The table below gives the mean nearest-neighbour distance and formation energy of 7 crystals that contain lead, calculated with PBEsol in GPAW 26.7.0. The mean atomic mass follows from the formula of each crystal and was not calculated.

| crystal | structure | mean atomic mass (u) | mean nearest-neighbour distance (Å) | formation energy (eV/atom) |
|---|---|---|---|---|
| Y2TiPbO6 | R32 | 52.9 | 2.031 | -2.719 |
| Tl2SnPbF6 | P4/mmm | 84.9 | 2.507 | -1.930 |
| TiSnPb2O6 | I4/m | 67.7 | 2.104 | -1.906 |
| ZrCu2PbS4 | Pm | 69.2 | 2.368 | -0.797 |
| SnPb5Se6 | C2/m | 135.7 | 3.005 | -0.513 |
| ZnPbSe2 | P3m1 | 107.6 | 2.557 | -0.427 |
| Si4PbC5 | I-4 | 38.0 | 1.924 | 0.132 |

If we sort the table by mean nearest-neighbour distance, SnPb5Se6 comes out on top with 3.005 Å and Si4PbC5 at the bottom with 1.924 Å. Sorted by mean atomic mass, the crystals already stand in order of mean nearest-neighbour distance as well, with no exceptions.